### Table: change in volume per atom and distance to the site's neighbours of point defects in crystals that contain bismuth

This entry records the change in volume per atom and distance to the site's neighbours of 10 point defects in crystals that contain bismuth. The values came from r2SCAN+rVV10 calculations run in the unnamed plane-wave code.

```
crystal       crystal structure                                                             defect  change in volume (%)  mean distance to neighbours (Å)
MgBi2O6                P4_2/mnm                                          P-doped, cell of 36 atoms                  10.9                            1.493
BaBiO3                      R-3                                         Pb-doped, cell of 30 atoms                  −0.8                            2.177
CaMnBiAs                 I4/mmm  Ni-doped, +3% biaxial strain in the (001) plane, cell of 40 atoms                  −0.8                            2.522
Pb2Bi2Te5                 P-3m1                                                             25% Ga                  −3.2                            2.788
AgBiAsI                     R3m                                                              25% S                  −0.3                            2.997
Bi3Se4                     R-3m                                          I-doped, cell of 28 atoms                   2.0                            3.273
Ge3Bi2Te6                   R3m                                          I-doped, cell of 33 atoms                   0.3                            3.413
GeBi2Te4                   R-3m                                                           7.14% Hg                  −0.3                            3.420
Bi2TeO2                  I4/mmm                                         Sb-doped, cell of 25 atoms                   0.7                            3.731
Ba10Al10InBi               Pmm2                                                               5% Y                  −0.9                            3.926
```

No clear relation between the change in volume per atom and the distance to the site's neighbours was seen in this table. For the 3 crystals that contain oxygen, the mean change in volume per atom came to 3.6 %. For the remaining crystals it came to −0.5 %.